Computed maximum zone-centre phonon frequency without LO shift and lattice parameter a for a set of crystals of space group P4/mmm that contain chlorine

This table summarises the maximum zone-centre phonon frequency without LO shift and lattice parameter a of 6 crystals of space group P4/mmm that contain chlorine. Each value comes from a SevenNet-l3i5+D3(BJ) calculation run in SevenNet.

```
crystal     max. phonon at Γ, no LO shift (cm⁻¹)  a (Å)
Cs2CaH2Cl2                                 739.7   4.80
K2CaH2Cl2                                 1206.6   4.44
CsRbCl2                                    131.1   5.72
K2CdCl2F2                                  386.4   4.50
Na2CaH2Cl2                                1670.7   4.17
Rb2CaH2Cl2                                 979.2   4.60
```

- On the whole, the maximum zone-centre phonon frequency without LO shift tends to fall as the lattice parameter a rises.
- Cs2CaH2Cl2 and K2CdCl2F2 go against this tendency. Cs2CaH2Cl2 has the larger lattice parameter a (4.80 Å against 4.50 Å), yet its maximum zone-centre phonon frequency without LO shift is higher (739.7 cm⁻¹ against 386.4 cm⁻¹).
- For K2CaH2Cl2, the lattice parameter a is 4.44 Å and the maximum zone-centre phonon frequency without LO shift 1206.6 cm⁻¹. For K2CdCl2F2, the figures are 4.50 Å and 386.4 cm⁻¹, so a similar lattice parameter a comes with a clearly different maximum zone-centre phonon frequency without LO shift.
- A steady rise in the lattice parameter a is seen when a single element is taken down its group: Na2CaH2Cl2 4.17 Å, K2CaH2Cl2 4.44 Å, Rb2CaH2Cl2 4.60 Å, Cs2CaH2Cl2 4.80 Å.